**Density and volume per atom of crystals of space group C2/c**

In this example, 12 crystals of space group C2/c are compared. Their density and volume per atom were calculated with PET-MAD-S 1.6+D3(BJ), using UPET. No calculation is needed for the mean atomic mass, since it follows from the formula of each crystal.

```
crystal   density (g/cm³)  mean atomic mass (u)  volume per atom (Å³)
Ca3Sc2N4              3.2                 29.57                15.458
KSbS2                 3.3                 56.24                28.561
AuSbS3                6.1                 82.98                22.478
Sc3InN4               5.5                 38.21                11.505
LiSbS2                3.9                 48.21                20.776
Al2SiO5               4.0                 20.26                 8.372
TiBr4                 4.1                 73.50                29.541
Hg2IO                 8.9                136.02                25.299
Ca3In2N4              4.8                 45.10                15.500
YAuS3                 5.6                 76.41                22.640
Ca3Al2N4              3.2                 25.58                13.095
Ca3Ga2N4              4.3                 35.08                13.470
```

A single element is replaced by the next one down its group in the series Ca3Al2N4 3.2 g/cm³, Ca3Ga2N4 4.3 g/cm³, Ca3In2N4 4.8 g/cm³. At each step, the density rises. As a rule, crystals with a higher mean atomic mass are seen to have a higher density as well, although there are exceptions.

The trend does not hold everywhere. Compared with Ca3Ga2N4, KSbS2 has a higher mean atomic mass (56.24 u against 35.08 u), but its density is lower (3.3 g/cm³ against 4.3 g/cm³). Although the atoms of KSbS2 are heavier, it is the less dense of the two. This is explained by the room they take up: the volume per atom is 28.561 Å³ for KSbS2, compared with 13.470 Å³ for Ca3Ga2N4.